## A survey of lattice parameter a, elastic constant C11 and elastic constant C12 in crystals of the Cu3Au type that contain aluminium

The table below lists the lattice parameter a, elastic constant C11 and elastic constant C12 of 17 crystals of the Cu3Au type that contain aluminium, all calculated with MACE-MPA-0 in MACE 0.3.16.

| crystal | a (Å) | C11 (GPa) | C12 (GPa) |
|---|---|---|---|
| Mg3Al | 4.38 | 67.78 | 36.54 |
| YAl3 | 4.27 | 139.38 | 40.84 |
| Al3Ag | 4.06 | 112.05 | 61.61 |
| ZrAl3 | 4.09 | 169.56 | 74.82 |
| TiAl3 | 3.96 | 177.98 | 82.81 |
| HfAl3 | 4.07 | 182.62 | 83.18 |
| Al3Ni | 3.81 | 181.26 | 84.68 |
| Zr3Al | 4.38 | 144.62 | 97.68 |
| Al3Fe | 3.82 | 182.53 | 100.82 |
| Al3Pt | 3.89 | 200.98 | 109.03 |
| AlCu3 | 3.68 | 156.31 | 121.32 |
| Al3Rh | 3.86 | 197.80 | 121.47 |
| AlPd3 | 3.92 | 189.34 | 127.48 |
| AlNi3 | 3.56 | 207.79 | 136.82 |
| AlCo3 | 3.57 | 185.43 | 151.76 |
| AlFe3 | 3.62 | 172.84 | 163.25 |
| AlPt3 | 3.92 | 308.33 | 196.19 |

There is a general tendency for the elastic constant C11 to be higher where the elastic constant C12 is higher. One exception is AlFe3: its elastic constant C12 of 163.25 GPa is higher than that of Al3Pt (109.03 GPa), but its elastic constant C11, 172.84 GPa, is lower than the 200.98 GPa of Al3Pt. No simple group trend appears in TiAl3 177.98 GPa, ZrAl3 169.56 GPa, HfAl3 182.62 GPa: as one element moves down its group, the elastic constant C11 does not change monotonically.